The table lists the work function and density of states near the Fermi level of 12 sheets that contain sulfur, which we calculate with LDA in GPAW 26.7.0 with local orbitals. The crystal structures stem from an earlier r2SCAN+D3(BJ) relaxation.

```
crystal            form  work function (eV)  DOS within 0.2 eV of the Fermi level (states/eV per atom)
TaS2           2 layers               6.276                                                       0.78
VWS4           2 layers               6.200                                                       0.49
TiSnSe3S       2 layers               6.028                                                       0.25
TaNbPdS6   single layer               5.924                                                       0.16
HfTiSe2S2      2 layers               5.829                                                       0.13
TaSnS4         2 layers               5.826                                                       0.42
TaMoSe2S2      2 layers               5.781                                                       0.55
VS2            2 layers               5.779                                                       0.76
NbS2           2 layers               5.635                                                       0.64
HfTeS      single layer               5.119                                                       0.14
ReMoS4         2 layers               4.689                                                       0.51
ReWS4          2 layers               4.515                                                       0.50
```

The table places TaS2 at the top in work function, with 6.276 eV, and ReWS4 at the bottom, with 4.515 eV. Sorting by the work function leaves the density of states near the Fermi level without any clear pattern. A work function of 5.829 eV for HfTiSe2S2 and 5.779 eV for VS2 puts the two close together, but the density of states near the Fermi level sets them apart: 0.13 states/eV per atom against 0.76 states/eV per atom.